The table below lists the Poisson's ratio, transverse speed of sound and bulk modulus of 16 crystals of four elements, all calculated with PET-OMat-S in UPET.

```
crystal      structure  Poisson's ratio  transverse speed of sound (km/s)  bulk modulus (GPa)
Zn2Cd3TeS4       I-4m2            0.338                               2.0                53.3
Zn2Cd2Se3S        Fmm2            0.318                               2.1                51.6
YSc2In3N6           C2            0.257                               3.8               163.6
ZnCdHg2Te4       I-42m            0.310                               1.5                35.0
Sc4GaInN6         Pmmn            0.242                               4.6               184.2
CuHgSeS           P3m1            0.395                               1.4                56.4
TiTa2NbO8         Pmmm            0.294                               3.8               217.8
TaMnAlRh         F-43m            0.264                               3.3               209.8
LaZnAuBi2         P3m1            0.319                               1.4                41.1
MgZn3C4N8           C2            0.362                               2.7                67.0
TmFe2SiGe         I4mm            0.287                               2.8               132.6
Li2GaInO4         C2/m            0.307                               2.9               101.3
NaLiTi2O4         C2/m            0.243                               4.2               111.8
Co5Ni2SiGe3      P-6m2            0.348                               2.6               170.1
La2Ni4SiGe3       Amm2            0.316                               2.5               105.4
MgHg3Ge2Se8         C2            0.263                               1.6                27.0
```

On average, the transverse speed of sound is 1.5 km/s for the 3 crystals that contain mercury and 3.0 km/s for the others. Look down the table and a trend appears: crystals whose transverse speed of sound is higher usually have a bulk modulus that is higher. The trend does not hold for Li2GaInO4 and Co5Ni2SiGe3. With 2.9 km/s against 2.6 km/s, Li2GaInO4 is the one whose transverse speed of sound is higher, but its bulk modulus is lower (101.3 GPa against 170.1 GPa). Not all of these crystals are necessarily real. Calculations of this kind do not show which ones can be made, and a few exist only on paper.